### Calculated density and volume per atom of crystals that contain antimony

I computed the density and volume per atom of 16 crystals that contain antimony at the PET-OMat-S level with UPET 0.3.1, and the table below summarizes the values. The mean atomic mass in the table is not a result of the calculations but follows directly from the chemical formula.

| crystal | structure | density (g/cm³) | mean atomic mass (u) | volume per atom (Å³) |
|---|---|---|---|---|
| Sr3SbAs | Pm-3m | 3.811 | 91.9 | 40.0 |
| Tl3SbCl6 | Fm-3m | 4.337 | 94.8 | 36.3 |
| La2BiSb | P4/mmm | 7.008 | 152.1 | 36.0 |
| In6Bi2Sb3P | Cm | 5.797 | 125.3 | 35.9 |
| In2SbP | P-4m2 | 5.074 | 95.6 | 31.3 |
| Al5InSb6 | P31m | 4.347 | 81.7 | 31.2 |
| AlIn3Sb4 | Pm-3m | 6.400 | 107.3 | 27.8 |
| Ga2SbAs | C2/m | 5.113 | 84.0 | 27.3 |
| CoNiSb6 | C2/m | 7.290 | 106.0 | 24.1 |
| Cu3SbTe2S2 | C2 | 5.513 | 79.0 | 23.8 |
| Mg6CuSb | Amm2 | 3.187 | 41.4 | 21.6 |
| TmNiSb | half-Heusler | 9.325 | 116.5 | 20.7 |
| GaSbAsN | I2_12_12_1 | 5.738 | 70.1 | 20.3 |
| FeSb2O4 | P4_2/mbc | 5.187 | 51.9 | 16.6 |
| Zr2Pb4Sb2O13 | Imm2 | 7.717 | 69.7 | 15.0 |
| AlFe6SbN2 | Fm-3m | 7.823 | 51.2 | 10.9 |

In this set, the volume per atom is largest for Sr3SbAs and smallest for AlFe6SbN2. Looking at the mean atomic masses and volumes per atom together, a higher mean atomic mass is mostly accompanied by a larger volume per atom. For TmNiSb and Al5InSb6, the trend is reversed: TmNiSb has the higher mean atomic mass of the two (116.5 u and 81.7 u), but the volume per atom of TmNiSb (20.7 Å³) is smaller than that of Al5InSb6 (31.2 Å³). I also find the tendency broken for AlIn3Sb4 and Sr3SbAs. Here AlIn3Sb4 has a mean atomic mass of 107.3 u and Sr3SbAs one of 91.9 u, so the mean atomic mass of AlIn3Sb4 is higher, but the volume per atom of AlIn3Sb4 is smaller, at 27.8 Å³ against 40.0 Å³.